**Calculated volume per atom, density and shortest interatomic distance of crystals of two elements**

For 13 crystals of two elements I calculated the volume per atom, density and shortest interatomic distance with PBEsol, using the unnamed plane-wave code, and the following table sets out the results. The column with the mean atomic mass needs no calculation, since the formula already fixes it.

| crystal | mean atomic mass (u) | volume per atom (Å³) | density (g/cm³) | shortest distance (Å) |
|---|---|---|---|---|
| Ta2N (P-3m1) | 125 | 12.89 | 16.14 | 2.15 |
| PdTe (NiAs type) | 117 | 21.03 | 9.24 | 2.78 |
| TaSe3 (P2_1/m) | 104 | 21.52 | 8.06 | 2.58 |
| SnBr2 (fluorite) | 93 | 30.82 | 5.00 | 3.11 |
| TiRu (CsCl type) | 74 | 14.16 | 8.73 | 2.64 |
| IrP3 (Im-3) | 71 | 16.06 | 7.37 | 2.25 |
| BaF2 (fluorite) | 58 | 19.27 | 5.04 | 2.66 |
| FeCo (Cmmm) | 57 | 10.91 | 8.73 | 2.41 |
| Ni3Si (Cu3Au type) | 51 | 10.37 | 8.17 | 2.45 |
| Co2Si (Pnma) | 49 | 10.26 | 7.88 | 2.27 |
| Ga2O3 (corundum) | 37 | 9.71 | 6.41 | 1.93 |
| Ca2Si (Pnma) | 36 | 26.57 | 2.25 | 2.96 |
| SiO2 (P4_32_12) | 20 | 14.79 | 2.25 | 1.62 |

If I compare two crystals from the table, the one with the larger shortest interatomic distance more often than not has the larger volume per atom. Compare Ni3Si and SiO2. The shortest interatomic distance is 2.45 Å for Ni3Si and 1.62 Å for SiO2, the volume per atom 10.37 Å³ and 14.79 Å³. Here the crystal with the larger shortest interatomic distance has the smaller volume per atom, contrary to the trend. I find the largest shortest interatomic distance for SnBr2, at 3.11 Å, and the smallest for SiO2, at 1.62 Å.